**Calculated density of states near the Fermi level and change in volume per atom for point defects in crystals that contain oxygen**

We calculated the density of states near the Fermi level and change in volume per atom of 9 point defects in crystals that contain oxygen with HSE06. The runs were done in the unnamed plane-wave code. The table below collects the results.

| crystal | crystal structure | defect | DOS within 0.4 eV of the Fermi level (states/eV per atom) | change in volume (%) |
|---|---|---|---|---|
| Ca2CuO3 | Immm | In-doped, cell of 30 atoms | 0.111 | 3.5 |
| SrCuO2 | P4/mmm | 8.33% Al | 0.129 | 0.2 |
| Ba6NO3F2 | C2/m | K-doped, cell of 36 atoms | 0.151 | 0.1 |
| BaNb4O6 | P4/mmm | Sb-doped, cell of 33 atoms | 0.163 | 2.9 |
| MgCu2O3 | Pmmn | C-doped, cell of 48 atoms | 0.198 | 0.3 |
| RuO2 | Pa-3 | 25% Bi | 0.262 | 14.4 |
| IrO2 | rutile | 6.25% C | 0.311 | 0.9 |
| BaRuO3 | R-3m | In-doped, cell of 30 atoms | 0.321 | 3.3 |
| Ca3InO | Pm-3m | 16.7% Na | 0.362 | 0.1 |

The density of states near the Fermi level spans from 0.111 states/eV per atom for In-doped Ca2CuO3 to 0.362 states/eV per atom for Ca3InO with 16.7% Na. The table gives no clear link between the change in volume per atom and the density of states near the Fermi level.